### Table of distance to the site's neighbours and gap between filled and empty levels for point defects in crystals that contain zirconium

The table lists the distance to the site's neighbours and gap between filled and empty levels of 13 point defects in crystals that contain zirconium. All values were calculated with r2SCAN in the unnamed code.

| crystal | crystal structure | defect | mean distance to neighbours (Å) | gap between filled and empty levels (eV) |
|---|---|---|---|---|
| ZrS3 | – | 4.17% Cl, sheet | 2.616 | 0.00 |
| Zr3TiTe8 | – | Cl-doped, sheet, cell of 36 atoms | 2.726 | 0.00 |
| Zr3HfSe8 | – | Cl-doped, sheet, cell of 36 atoms | 2.849 | 0.00 |
| LiZrAlPd | F-43m | Y-doped, cell of 32 atoms | 2.815 | 0.00 |
| ZrPI | – | 6.25% Te, sheet | 2.971 | 0.00 |
| ZrSe2 | P2_1/c | 12.5% Nb | 2.703 | 0.28 |
| ZrZnN2 | P3m1 | Ge-doped, cell of 36 atoms | 2.533 | 0.46 |
| BaZrO3 | cubic perovskite | 4.17% P | 2.440 | 0.65 |
| Zr3HfO8 | Pmm2 | V-doped, cell of 24 atoms | 1.838 | 0.65 |
| BaZr2SnO6 | Pmm2 | Bi-doped, cell of 40 atoms | 2.464 | 0.74 |
| ZrHf3O8 | P2/m | N-doped, cell of 24 atoms | 2.162 | 1.23 |
| Zr3Hf2S10 | – | Se-doped, sheet, cell of 30 atoms | 2.687 | 1.52 |
| Mg2ZrO4 | I-42d | 6.25% N | 2.065 | 2.04 |

The distance to the site's neighbours ranges from 1.838 Å for V-doped Zr3HfO8 to 2.971 Å for ZrPI with 6.25% Te. Sorting by distance to the site's neighbours roughly sorts by gap between filled and empty levels in the opposite direction. The match is not exact. Se-doped Zr3Hf2S10 has a larger distance to the site's neighbours than BaZrO3 with 4.17% P, at 2.687 Å against 2.440 Å. Yet its gap between filled and empty levels is larger, at 1.52 eV against 0.65 eV.